**Sheets that contain tantalum, calculated mean nearest-neighbour distance and work function**

Below are mean nearest-neighbour distance and work function of 12 sheets that contain tantalum. All values were calculated with WC in SIESTA.

```json
[
  {"crystal": "TaSe2", "mean nearest-neighbour distance (Å)": 2.60, "work function (eV)": 4.778},
  {"crystal": "HfTaSe2S2", "mean nearest-neighbour distance (Å)": 2.52, "work function (eV)": 5.070},
  {"crystal": "TaNbBi2Se8", "mean nearest-neighbour distance (Å)": 2.64, "work function (eV)": 5.618},
  {"crystal": "TaWSe4", "mean nearest-neighbour distance (Å)": 2.59, "work function (eV)": 5.549},
  {"crystal": "ZrTaMoTe6", "mean nearest-neighbour distance (Å)": 2.79, "work function (eV)": 4.735},
  {"crystal": "TaMoSe4", "mean nearest-neighbour distance (Å)": 2.57, "work function (eV)": 5.601},
  {"crystal": "ZrTaMoSe6", "mean nearest-neighbour distance (Å)": 2.60, "work function (eV)": 5.143},
  {"crystal": "TaVSe2S2", "mean nearest-neighbour distance (Å)": 2.44, "work function (eV)": 5.082},
  {"crystal": "TaBiSe4", "mean nearest-neighbour distance (Å)": 2.64, "work function (eV)": 5.545},
  {"crystal": "TaMoTe4", "mean nearest-neighbour distance (Å)": 2.76, "work function (eV)": 5.063},
  {"crystal": "TaMoSe2S2", "mean nearest-neighbour distance (Å)": 2.48, "work function (eV)": 5.037},
  {"crystal": "TaNbSe2S2", "mean nearest-neighbour distance (Å)": 2.51, "work function (eV)": 4.998}
]
```

Mean nearest-neighbour distance and work function are not clearly related here. TaNbBi2Se8 has the largest work function at 5.618 eV. ZrTaMoTe6 has the smallest work function at 4.735 eV.